**Films that contain silicon: ionisation energy and mean nearest-neighbour distance**

Calculations with PBE, run in VASP, supply the ionisation energy and mean nearest-neighbour distance of the 8 films that contain silicon in the table.

```
crystal	crystal structure	film	ionisation energy (eV)	mean nearest-neighbour distance (Å)
Cd2SiO4(010)	Pbam	4.9 Å	4.77	1.9212
TiSiC2(10-10)	P6_3mc	13.8 Å	3.31	1.8968
ZnSiO3(100)	C2/m	17.8 Å	6.27	1.8116
MgSiN2(100)	Pna2_1	10.6 Å	4.77	1.7889
Zn3Si2GeN6(10-10)	P31m	4.7 Å	5.62	1.7785
ZnSiN2(11-20)	P3m1	7.7 Å	5.20	1.7750
ZrSiN2O(010)	Cc	11.5 Å	6.08	1.7278
SiO2(110)	I-42d	12.5 Å	8.17	1.6049
```

At the top of the range in ionisation energy stands SiO2(110) with 8.17 eV. At the bottom stands TiSiC2(10-10) with 3.31 eV. The table shows a tendency for the mean nearest-neighbour distance to decrease as the ionisation energy increases. Compare ZnSiO3(100) with ZnSiN2(11-20): the ionisation energy of ZnSiO3(100), 6.27 eV, exceeds that of ZnSiN2(11-20), 5.20 eV, yet the mean nearest-neighbour distance of ZnSiO3(100), 1.8116 Å, is larger than the 1.7750 Å of ZnSiN2(11-20). The 4 crystals that contain oxygen have a mean ionisation energy of 6.32 eV, the others one of 4.72 eV.